For 10 crystals that contain rubidium, I calculated density and band gap with PBEsol in VASP, and the table collects them. Keep in mind that the mean atomic mass is simply worked out from the formula.

| crystal | structure | density (g/cm³) | mean atomic mass (u) | band gap (eV) |
|---|---|---|---|---|
| RbAg2SbTe4 | I-42m | 5.507 | 116.7 | 0.00 |
| RbNbNCl | P-6m2 | 5.486 | 57.0 | 0.00 |
| RbGdS2 | R-3m | 4.715 | 76.7 | 1.81 |
| RbFeF3 | cubic perovskite | 4.659 | 39.7 | 0.00 |
| CsRbTl2Cl6 | F-43m | 4.179 | 84.0 | 0.69 |
| Rb2CdI2Cl2 | I4/mmm | 4.080 | 86.9 | 2.33 |
| Rb2InCuCl6 | Fm-3m | 3.728 | 56.2 | 0.00 |
| Rb2CuSbCl6 | P-3m1 | 3.487 | 56.9 | 1.83 |
| RbCuH2O2 | C2 | 3.278 | 30.5 | 2.25 |
| Rb2LiInCl6 | R-3m | 3.209 | 50.5 | 3.34 |

Of all entries, RbAg2SbTe4 shows the highest density, 5.507 g/cm³, and Rb2LiInCl6 the lowest, 3.209 g/cm³. In general, a higher density goes with a smaller band gap in this table. An exception shows up with RbGdS2, whose density of 4.715 g/cm³ is higher than that of Rb2InCuCl6 (3.728 g/cm³). Its band gap, 1.81 eV, is nonetheless larger than the 0.00 eV of Rb2InCuCl6. Similar density doesn't guarantee similar band gap. For RbGdS2 and RbFeF3, the density is 4.715 g/cm³ and 4.659 g/cm³, while the band gap is 1.81 eV and 0.00 eV.

These results say nothing about whether all the crystals can be made, and some of them exist only on paper.